**Point defects in crystals that contain molybdenum: defect formation energy and outward shift of the neighbours**

Listed are 19 point defects in crystals that contain molybdenum together with their defect formation energy and outward shift of the neighbours. The numbers come from calculations with PET-OMat-S+D3(BJ), run in UPET.

```
crystal	crystal structure	defect	defect formation energy (eV)	mean outward shift of neighbours (Å)
Mo4TeSe4S3	Pm	Mo vacancy (next to 3 S, 1 Se and 2 Te), cell of 23 atoms	4.39	0.0
WMoSe3S	P3m1	Se vacancy (site 1 of 3), cell of 23 atoms	3.15	0.0
WMoS4	Pmma	W vacancy, cell of 23 atoms	6.45	0.0
Mo2Te2SeS	P3m1	S vacancy, cell of 23 atoms	3.73	0.0
WMoTeSe3	P3m1	Se-on-Te antisite, cell of 24 atoms	-0.75	0.0
Mo3TeSeS4	Cm	Se-on-S antisite (site 2 of 4), cell of 27 atoms	0.49	0.0
Mo4Se7S	Pm	Se-on-Mo antisite (site 1 of 4), cell of 24 atoms	4.78	0.1
W2Mo3Se7S3	Cm	S-on-Mo antisite (next to 6 Se), cell of 30 atoms	4.38	0.1
Li2Mo6P3Cl3	Pm	Cl-on-Mo antisite (site 2 of 6), cell of 28 atoms	1.21	0.1
Mo2Se3S	P3m1	S vacancy, cell of 23 atoms	3.68	0.0
W3MoSe7S	P3m1	Se-on-W antisite (site 2 of 3), cell of 36 atoms	4.67	0.1
WMoSe2S2	P-6m2	S-on-Mo antisite, cell of 24 atoms	5.39	0.0
W3MoSe8	P-6m2	Se-on-W antisite (site 1 of 2), cell of 36 atoms	4.23	0.1
W2Mo2Se7S	P3m1	Se-on-Mo antisite (site 2 of 2), cell of 36 atoms	4.59	0.1
W2MoSe2S4	Cm	S vacancy (site 1 of 4), cell of 26 atoms	3.48	0.0
MoSeS	P3m1	Se vacancy (site 2 of 4), cell of 35 atoms	3.05	0.0
Mo2SeS3	P-3m1	Mo vacancy (next to 3 S and 3 Se), cell of 35 atoms	5.31	-0.1
W2Mo2Se3S5	P3m1	S vacancy (site 4 of 5), cell of 35 atoms	3.78	0.0
MoTeS	P-3m1	Mo vacancy (next to 6 S), cell of 35 atoms	5.54	0.1
```

The defect formation energy spans a range from -0.75 eV for the Se-on-Te antisite in WMoTeSe3 up to 6.45 eV for the W vacancy in WMoS4, which mark the lowest and highest values in the set. In this table the outward shift of the neighbours and the defect formation energy show no clear relation to each other. A mean defect formation energy of 4.18 eV is found for the 16 crystals that contain sulfur, against 1.56 eV for the remaining ones. These are neutral defects. Any atom added or removed is taken from or given to the pure element.